## Band gaps across crystals of space group Pc that contain selenium

For 12 crystals of space group Pc that contain selenium, the band gaps were calculated with r2SCAN using GPAW 26.7.0, and the results are collected below. Unlike the other columns, the mean atomic mass is not computed but simply read off from the formula. Calculations of this type leave open whether every one of these crystals can be made, and some have only ever existed on paper.

<table>
<tr><th>crystal</th><th>band gap (eV)</th><th>mean atomic mass (u)</th></tr>
<tr><td>ZrWSe4</td><td>0.00</td><td>98.49</td></tr>
<tr><td>Cu3AsSe4</td><td>0.00</td><td>72.68</td></tr>
<tr><td>Pd2TeSeS2</td><td>0.41</td><td>80.59</td></tr>
<tr><td>Cd3HgSe4</td><td>0.62</td><td>106.71</td></tr>
<tr><td>ZrHfSe4</td><td>1.00</td><td>97.60</td></tr>
<tr><td>ZnCd3Se4</td><td>1.17</td><td>89.81</td></tr>
<tr><td>TiSeS</td><td>1.35</td><td>52.97</td></tr>
<tr><td>SnSeS</td><td>1.84</td><td>76.58</td></tr>
<tr><td>Ga4SnSe7</td><td>2.08</td><td>79.20</td></tr>
<tr><td>Li2MgSnSe4</td><td>2.37</td><td>59.10</td></tr>
<tr><td>Li2MgSnSe3S</td><td>2.49</td><td>53.23</td></tr>
<tr><td>Li2MgSnSe2S2</td><td>2.65</td><td>47.37</td></tr>
</table>

In general, where the mean atomic mass is higher, the band gap is smaller, with some exceptions. ZnCd3Se4 and Cu3AsSe4 go against this: ZnCd3Se4 has a mean atomic mass of 89.81 u and Cu3AsSe4 one of 72.68 u, but the band gap is 1.17 eV for ZnCd3Se4 and 0.00 eV for Cu3AsSe4, so that of ZnCd3Se4 is larger. The same break in the trend shows up for ZrHfSe4 and Pd2TeSeS2. Although ZrHfSe4 has the higher mean atomic mass of the two (97.60 u versus 80.59 u), its band gap (1.00 eV) is larger than that of Pd2TeSeS2 (0.41 eV). With a mean atomic mass of 80.59 u, Pd2TeSeS2 is very close to Ga4SnSe7 at 79.20 u. In band gap, however, the two are well apart, at 0.41 eV and 2.08 eV. Averaged over the 5 crystals that contain tin, the band gap is 2.29 eV. For the rest it is 0.65 eV.